The following values of the lattice parameter c, band gap and volume per atom refer to 7 crystals of space group I-42m and were obtained from RPBE calculations performed with VASP 6.6.1.

| crystal | c (Å) | band gap (eV) | volume per atom (Å³) |
|---|---|---|---|
| ScAl2GaO6 | 7.035 | 2.1 | 9.883 |
| ScAl2InO6 | 7.264 | 1.6 | 10.192 |
| CaTiAl2O6 | 7.289 | 1.3 | 10.076 |
| LuScAl2O6 | 7.320 | 3.1 | 10.041 |
| BaTiAl2O6 | 7.335 | 1.5 | 11.366 |
| SrTiAl2O6 | 7.357 | 1.3 | 10.507 |
| YScAl2O6 | 7.377 | 3.1 | 10.204 |

The volume per atom and the lattice parameter c tend to increase together: where the volume per atom is larger, the lattice parameter c is mostly larger too. An exception is ScAl2InO6 compared with LuScAl2O6: its volume per atom is larger, 10.192 Å³ against 10.041 Å³, yet its lattice parameter c, 7.264 Å, is smaller than the 7.320 Å of LuScAl2O6.

BaTiAl2O6 and YScAl2O6 likewise depart from the tendency: BaTiAl2O6 has the larger volume per atom (11.366 Å³ against 10.204 Å³), but its lattice parameter c of 7.335 Å is smaller than that of YScAl2O6, which is 7.377 Å. Of the crystals listed, 3 contain titanium. Their volume per atom averages 10.650 Å³, while the remaining crystals average 10.080 Å³.

With RPBE, calculated band gaps tend to fall below measured values. Volumes calculated with RPBE tend to be slightly larger than measured values, so the resulting densities are slightly too low.